### Computed refractive index at 589 nm, density and density of states near the Fermi level of crystals that contain molybdenum

The table lists refractive index at 589 nm, density and density of states near the Fermi level for 6 crystals that contain molybdenum, all calculated with PBEsol in VASP 6.6.1.

```
crystal                    refractive index at 589 nm  density (g/cm³)  DOS within 0.2 eV of the Fermi level (states/eV per atom)
Zr2TiMoN2 (Amm2)                                 3.33             7.12                                                      0.580
BaMoO3 (cubic perovskite)                        0.17             7.18                                                      0.368
Al2Mo3 (P4/mbm)                                  4.07             7.56                                                      0.835
Mo3P2 (P4/mbm)                                   2.60             8.41                                                      0.787
MoPbO3 (cubic perovskite)                        0.93             9.29                                                      0.403
Ga2Mo3 (P4/mbm)                                  3.96             9.52                                                      0.746
```

- As a rule, though with exceptions, the refractive index at 589 nm is higher in crystals whose density of states near the Fermi level is higher.
- An exception is Mo3P2 against Zr2TiMoN2. Its density of states near the Fermi level is higher (0.787 states/eV per atom against 0.580 states/eV per atom), yet its refractive index at 589 nm is lower (2.60 against 3.33).
- Range of refractive index at 589 nm: from 0.17 for BaMoO3 up to 4.07 for Al2Mo3.